## Crystals with the wurtzite structure: band gap, lattice parameter c and formation energy

Take 7 crystals with the wurtzite structure. Their band gap, lattice parameter c and formation energy were worked out with r2SCAN+rVV10 in VASP 6.6.1, and that is what the table shows.

| crystal | band gap (eV) | c (Å) | formation energy (eV/atom) |
|---|---|---|---|
| SiSn | 0.4 | 6.98 | 0.170 |
| InAs | 0.2 | 7.06 | -0.351 |
| PtSi | 0.0 | 6.86 | -0.380 |
| GaAs | 1.0 | 6.57 | -0.425 |
| AlAs | 2.1 | 6.58 | -0.601 |
| CdS | 1.6 | 6.75 | -0.814 |
| ZnSe | 1.9 | 6.55 | -0.820 |

Of all the crystals here, the band gap is largest for AlAs (2.1 eV) and smallest for PtSi (0.0 eV). If you sort by formation energy, the band gaps tend to drop as you go, so a higher formation energy mostly goes with a smaller band gap. An exception is SiSn: its formation energy is higher than that of PtSi (0.170 eV/atom against -0.380 eV/atom), yet its band gap is larger (0.4 eV against 0.0 eV). Take AlAs 2.1 eV, GaAs 1.0 eV, InAs 0.2 eV: only one element changes, down its group, and the band gap drops steadily along the way.